This table reports the lattice parameter a and density of 13 crystals of the NiAs type, calculated with revPBE using GPAW 26.7.0. Mean atomic masses were obtained from the formulas and are not outputs of the calculations.

| crystal | a (Å) | mean atomic mass (u) | density (g/cm³) |
|---|---|---|---|
| SiC | 2.8893 | 20.0 | 3.85 |
| SnSe | 4.2190 | 98.8 | 5.67 |
| ZrS | 3.4105 | 61.6 | 5.73 |
| YTe | 4.2406 | 108.3 | 5.98 |
| TiSe | 3.4390 | 63.4 | 6.00 |
| ZrSe | 3.5368 | 85.1 | 6.98 |
| ZrTe | 3.7568 | 109.4 | 7.48 |
| CoSe | 3.6297 | 69.0 | 7.65 |
| HfC | 3.2830 | 95.3 | 11.70 |
| TaCu | 4.0508 | 122.2 | 12.10 |
| IrSn | 4.0421 | 155.5 | 12.87 |
| HfN | 3.1728 | 96.2 | 13.38 |
| WC | 2.9238 | 97.9 | 15.24 |

There is a general tendency for the lattice parameter a to be larger where the mean atomic mass is higher. Compared with TiSe, WC has a higher mean atomic mass (97.9 u vs. 63.4 u) and still a smaller lattice parameter a (2.9238 Å vs. 3.4390 Å), contrary to the trend.

Going down the group of the exchanged element, the lattice parameter a grows with every step (ZrS 3.4105 Å, ZrSe 3.5368 Å, ZrTe 3.7568 Å). With 4.2406 Å, YTe shows the largest lattice parameter a in the table, while the smallest lattice parameter a, 2.8893 Å, belongs to SiC. On average, crystals that contain carbon (3 of them) show a lattice parameter a of 3.0320 Å, and the others one of 3.7498 Å.